Using Quantum ESPRESSO, the ionisation energy, electron affinity and band gap of the 8 films with (110) faces collected in this table were computed with PBE. Structural relaxation had been carried out separately with PBEsol, prior to the calculations reported here.

| crystal | crystal structure | film | ionisation energy (eV) | electron affinity (eV) | band gap (eV) |
|---|---|---|---|---|---|
| PbS(110) | rock salt | 12.5 Å | 4.447 | 3.380 | 1.07 |
| Na2Te(110) | antifluorite | 10.2 Å | 4.671 | 2.536 | 2.14 |
| SiC(110) | zinc blende | 15.4 Å, H-capped | 5.077 | 3.395 | 1.68 |
| Ba2PtH6(110) | Cmce | 10.9 Å | 3.686 | 1.633 | 2.05 |
| SiGe(110) | zinc blende | 7.8 Å, H-capped | 4.593 | 3.348 | 1.24 |
| In2IBr(110) | Amm2 | 9.8 Å | 4.780 | 3.439 | 1.34 |
| BAs(110) | – | 14 Å, As at the surface | 5.075 | 4.758 | 0.32 |
| Si(110) | diamond | 5.8 Å, H-capped | 4.871 | 3.379 | 1.49 |

Of all entries, Ba2PtH6(110) has the lowest ionisation energy at 3.686 eV, whereas SiC(110) reaches 5.077 eV, the highest ionisation energy listed. There is a general tendency for the ionisation energy to be higher where the electron affinity is larger. Compared with Na2Te(110), PbS(110) has a larger electron affinity (3.380 eV vs. 2.536 eV) and still a lower ionisation energy (4.447 eV vs. 4.671 eV), contrary to the trend.